# Values of surface energy and mean nearest-neighbour distance in films with (010) faces

The table lists the surface energy and mean nearest-neighbour distance of 19 films with (010) faces. All values come from calculations with MACE-MPA-0 in MACE 0.3.16.

```
crystal         crystal structure    film  surface energy (J/m²)  mean nearest-neighbour distance (Å)
LiTaO3(010)                  Cmcm  15.0 Å                  2.660                                 1.91
AlIn2As3(010)                  Cc  12.8 Å                  0.530                                 2.53
AlGa2As3(010)                Imm2   6.1 Å                  0.553                                 2.46
TaW(010)                     Cmmm  18.5 Å                  2.783                                 2.78
Zr3TiN2(010)                 Amm2  15.4 Å                  1.923                                 2.17
FeNiB2(010)                P2_1/m   9.0 Å                  2.575                                 1.93
Co2W2BP(010)               Pmn2_1   5.8 Å                  2.604                                 2.21
AlGa(010)                      Cm   5.9 Å                  0.643                                 2.75
ZrTaC2(010)                  C2/m   6.4 Å                  2.933                                 2.14
TiCoSi(010)                  Pnma   5.5 Å                  2.649                                 2.34
Sc5InN6(010)                 Cmmm  20.5 Å                  1.394                                 2.21
Ge2N2O(010)                Cmc2_1   5.8 Å                  1.411                                 1.77
PtRhO4(010)                  Cmmm   9.7 Å                  0.715                                 1.99
Ta4V(010)                    Fmmm   9.2 Å                  2.170                                 2.74
CoNi2Pd(010)                 C2/m   5.2 Å                  2.015                                 2.42
AlGa2InP4(010)                 Cm   4.0 Å                  0.602                                 2.34
Sc5GaN6(010)                 C2/m  14.1 Å                  2.424                                 2.15
TiIrO4(010)                  Cmmm   9.8 Å                  0.604                                 1.95
Ta2AsP(010)                  Imm2   8.5 Å                  2.224                                 2.52
```

The surface energy ranges from 0.530 J/m² for AlIn2As3(010) to 2.933 J/m² for ZrTaC2(010). In these crystals, the surface energy does not follow the mean nearest-neighbour distance in any clear way. The 4 crystals that contain aluminium have a mean surface energy of 0.582 J/m², the others a mean of 2.072 J/m². Zr3TiN2(010) and ZrTaC2(010) have nearly the same mean nearest-neighbour distance (2.17 Å and 2.14 Å) but clearly different surface energies (1.923 J/m² and 2.933 J/m²).